Using UPET with PET-OMAD-S, we computed distance to the site's neighbours, change in volume per atom and substitution energy for 6 silicon-doped crystals. The values follow.

```
crystal     crystal structure                      defect  mean distance to neighbours (Å)  change in volume (%)  substitution energy (eV)
HfTiGa4                 I-4m2  Si-doped, cell of 24 atoms                             2.83                 -0.54                       0.0
Zr2NbMoC4                C2/m  Si-doped, cell of 32 atoms                             2.51                  3.39                       1.7
Pd                        fcc  Si-doped, cell of 27 atoms                             2.69                 -0.67                      -2.0
B4PN3                    Pmm2  Si-doped, cell of 32 atoms                             1.92                 -0.13                       1.5
Ti2Pb2P3F3               Pmmm  Si-doped, cell of 30 atoms                             2.57                  0.28                       1.2
YAl2Ge2                 P-3m1  Si-doped, cell of 30 atoms                             2.50                 -0.34                       0.1
```

A higher substitution energy mostly goes with a smaller distance to the site's neighbours. Compared with Si-doped Pd, Si-doped HfTiGa4 has a higher substitution energy (0.0 eV, -2.0 eV) and still a larger distance to the site's neighbours (2.83 Å, 2.69 Å). The distance to the site's neighbours spans from 1.92 Å for Si-doped B4PN3 to 2.83 Å for Si-doped HfTiGa4.